Outward shift of the neighbours and maximum gap near the Fermi level of zirconium vacancies

For each of 11 zirconium vacancies, the outward shift of the neighbours and maximum gap near the Fermi level were calculated using PBE+D3(BJ) as implemented in VASP 6.6.1, and the results are collected in the following table.

| crystal | crystal structure | defect | mean outward shift of neighbours (Å) | max. gap near the Fermi level (eV) |
|---|---|---|---|---|
| ZrHfSe2S2 | P3m1 | Zr vacancy, cell of 23 atoms | 0.16 | 0.76 |
| ZrHfN2Cl2 | R3m | Zr vacancy, cell of 23 atoms | 0.12 | 2.14 |
| ZrSe2 | CdI2 type | Zr vacancy, cell of 26 atoms | 0.02 | 0.43 |
| ZrSnS4 | P3m1 | Zr vacancy, cell of 23 atoms | 0.02 | 1.11 |
| ZrSnSe2S2 | P3m1 | Zr vacancy, cell of 23 atoms | 0.19 | 0.96 |
| ZrHf2SeS5 | P3m1 | Zr vacancy, cell of 35 atoms | 0.01 | 0.59 |
| ZrHfSeS3 | P3m1 | Zr vacancy, cell of 23 atoms | 0.19 | 0.78 |
| ZrHf2Se5S | P3m1 | Zr vacancy, cell of 35 atoms | 0.18 | 0.26 |
| ZrHfSe3S | P3m1 | Zr vacancy, cell of 23 atoms | 0.17 | 0.47 |
| ZrS2 | CdI2 type | Zr vacancy, cell of 26 atoms | 0.14 | 0.97 |
| ZrO2 | CdI2 type | Zr vacancy, cell of 26 atoms | 0.39 | 3.34 |

We find no consistent trend linking the maximum gap near the Fermi level to the outward shift of the neighbours among the entries listed. A mean maximum gap near the Fermi level of 0.61 eV is found for the 7 crystals that contain selenium, and a mean of 1.89 eV for all others. The values of maximum gap near the Fermi level span the interval between 0.26 eV, for the Zr vacancy in ZrHf2Se5S, and 3.34 eV, for the Zr vacancy in ZrO2.